**Table of electron affinity, ionisation energy and band gap: films that contain aluminium**

We calculated electron affinity, ionisation energy and band gap for 11 films that contain aluminium with vdW-DF-cx, running SIESTA 5.4.2. The values follow. Before these calculations, all structures had been relaxed with PBEsol.

\begin{tabular}{lrrrrr}
\hline
crystal & crystal structure & film & electron affinity (eV) & ionisation energy (eV) & band gap (eV) \\
\hline
Sc2AlN3(010) & C2/c & 13.9 Å & 3.43 & 3.843 & 0.41 \\
AlIn4As3P2(100) & I-4m2 & 4.2 Å & 3.51 & 5.208 & 1.70 \\
AlAuTe2(11-20) & R3m & 8.9 Å & 3.79 & 5.159 & 1.37 \\
NbAlO4(100) & C2/m & 5.8 Å & 3.95 & 7.524 & 3.57 \\
Al2Ga3SbAs4(11-20) & R3m & 8.2 Å & 3.98 & 4.929 & 0.95 \\
LiAlS2(11-20) & R3m & 5.6 Å & 4.12 & 6.072 & 1.95 \\
AlGa4P5(11-20) & R3m & 7.7 Å & 4.14 & 5.314 & 1.18 \\
Al2AsP(11-20) & R3m & 15.8 Å & 4.33 & 5.365 & 1.04 \\
Al3As2P(11-20) & P3m1 & 9.9 Å & 4.53 & 5.348 & 0.81 \\
Al4GeO8(001) & C2/m & 15.1 Å & 4.78 & 6.715 & 1.94 \\
AlInO3(11-20) & R3c & 10.3 Å & 4.82 & 6.663 & 1.85 \\
\hline
\end{tabular}

The largest band gap is that of NbAlO4(100), at 3.57 eV, and the smallest is that of Sc2AlN3(010), at 0.41 eV. Broadly, ionisation energy rises with band gap.

An exception is AlIn4As3P2(100). Its band gap, 1.70 eV, is larger than that of Al2AsP(11-20), 1.04 eV, but its ionisation energy, 5.208 eV, is lower than the 5.365 eV of Al2AsP(11-20). The 3 crystals that contain oxygen have a mean band gap of 2.45 eV, the others one of 1.18 eV.